I computed the maximum shift of a host atom and defect formation energy for 14 carbon interstitials with PET-OMAD-S, using UPET, and collect the results in the following table.

```json
[
  {"crystal": "Mg3Cd", "crystal structure": "P6_3/mmc", "defect": "C interstitial, cell of 25 atoms", "max. shift of a host atom (Å)": 0.112, "defect formation energy (eV)": 1.0},
  {"crystal": "TiAg", "crystal structure": "P4/nmm", "defect": "C interstitial, cell of 33 atoms", "max. shift of a host atom (Å)": 0.162, "defect formation energy (eV)": -0.5},
  {"crystal": "Ba", "crystal structure": "bcc", "defect": "C interstitial, cell of 33 atoms", "max. shift of a host atom (Å)": 0.571, "defect formation energy (eV)": 1.9},
  {"crystal": "ZrTa2C3", "crystal structure": "Pmmm", "defect": "C interstitial, cell of 25 atoms", "max. shift of a host atom (Å)": 0.608, "defect formation energy (eV)": 4.3},
  {"crystal": "Pt4Si3Ge", "crystal structure": "Pm", "defect": "C interstitial, cell of 33 atoms", "max. shift of a host atom (Å)": 0.790, "defect formation energy (eV)": 3.2},
  {"crystal": "Cu", "crystal structure": "fcc", "defect": "C interstitial, cell of 28 atoms", "max. shift of a host atom (Å)": 0.104, "defect formation energy (eV)": 2.6},
  {"crystal": "ZrHfN2", "crystal structure": "R-3m", "defect": "C interstitial, cell of 29 atoms", "max. shift of a host atom (Å)": 1.435, "defect formation energy (eV)": 4.4},
  {"crystal": "PtSi", "crystal structure": "Pnma", "defect": "C interstitial, cell of 33 atoms", "max. shift of a host atom (Å)": 0.355, "defect formation energy (eV)": 3.9},
  {"crystal": "Nb2AlC", "crystal structure": "P6_3/mmc", "defect": "C interstitial, −0.75% biaxial strain in the (0001) plane, cell of 33 atoms", "max. shift of a host atom (Å)": 0.190, "defect formation energy (eV)": 1.0},
  {"crystal": "ZrNbN2", "crystal structure": "Pmma", "defect": "C interstitial, cell of 33 atoms", "max. shift of a host atom (Å)": 0.662, "defect formation energy (eV)": 4.8},
  {"crystal": "TiMo6", "crystal structure": "C2/m", "defect": "C interstitial, cell of 29 atoms", "max. shift of a host atom (Å)": 0.372, "defect formation energy (eV)": 0.7},
  {"crystal": "HfN", "crystal structure": "rock salt", "defect": "C interstitial, cell of 33 atoms", "max. shift of a host atom (Å)": 1.427, "defect formation energy (eV)": 4.5},
  {"crystal": "Rb2SbBr6", "crystal structure": "Fm-3m", "defect": "C interstitial, cell of 37 atoms", "max. shift of a host atom (Å)": 1.321, "defect formation energy (eV)": 3.4},
  {"crystal": "Zr", "crystal structure": "hcp", "defect": "C interstitial, cell of 37 atoms", "max. shift of a host atom (Å)": 0.021, "defect formation energy (eV)": -1.6}
]
```

The defect formation energy ranges from −1.6 eV for the C interstitial in Zr up to 4.8 eV for the C interstitial in ZrNbN2. Crystals with a higher defect formation energy mostly have a larger maximum shift of a host atom as well. I note an exception in the C interstitial in Cu and the C interstitial in TiMo6: the C interstitial in Cu has the higher defect formation energy (2.6 eV, against 0.7 eV for the C interstitial in TiMo6), while its maximum shift of a host atom of 0.104 Å is smaller than the 0.372 Å of the C interstitial in TiMo6. Averaged over the 3 crystals that contain nitrogen, the defect formation energy is 4.6 eV. The remaining crystals average 1.8 eV. I treat the defects as neutral and take the pure elements as the source and sink of exchanged atoms.